# Bulk modulus, formation energy, volume per atom and Young's modulus for a set of crystals of space group Fmmm

Calculations with PET-OMAD-S in UPET gave the bulk modulus, formation energy, volume per atom and Young's modulus of 10 crystals of space group Fmmm, which are listed here.

| crystal | bulk modulus (GPa) | formation energy (eV/atom) | volume per atom (Å³) | Young's modulus (GPa) |
|---|---|---|---|---|
| HfMoSi | 174 | -0.56 | 15.879 | 241.9 |
| NbW2Mo2Si10 | 198 | -0.53 | 13.528 | 366.1 |
| GaTlTeSe | 27 | -0.42 | 27.594 | 32.1 |
| BaAl2Ga2 | 49 | -0.34 | 22.399 | 64.9 |
| ZrTa3Si2Ge2 | 164 | -0.30 | 16.461 | 152.7 |
| TiW6 | 257 | -0.01 | 15.697 | 256.8 |
| Nb2W3 | 224 | -0.01 | 16.383 | 209.3 |
| In3Ru2Pb | 103 | 0.07 | 21.381 | 131.8 |
| Nb2Ag | 147 | 0.11 | 17.161 | 111.3 |
| Ta2Ag | 166 | 0.15 | 17.207 | 117.4 |

As a rule, though with exceptions, the crystals with a larger volume per atom have a lower Young's modulus. The tendency does not hold for In3Ru2Pb and Nb2Ag. Although In3Ru2Pb has the larger volume per atom, 21.381 Å³ compared with 17.161 Å³, its Young's modulus of 131.8 GPa is higher than the 111.3 GPa of Nb2Ag. The 3 crystals that contain tungsten have a mean Young's modulus of 277.4 GPa, the others one of 121.7 GPa. The highest Young's modulus in the table belongs to NbW2Mo2Si10, at 366.1 GPa. The lowest Young's modulus belongs to GaTlTeSe, at 32.1 GPa.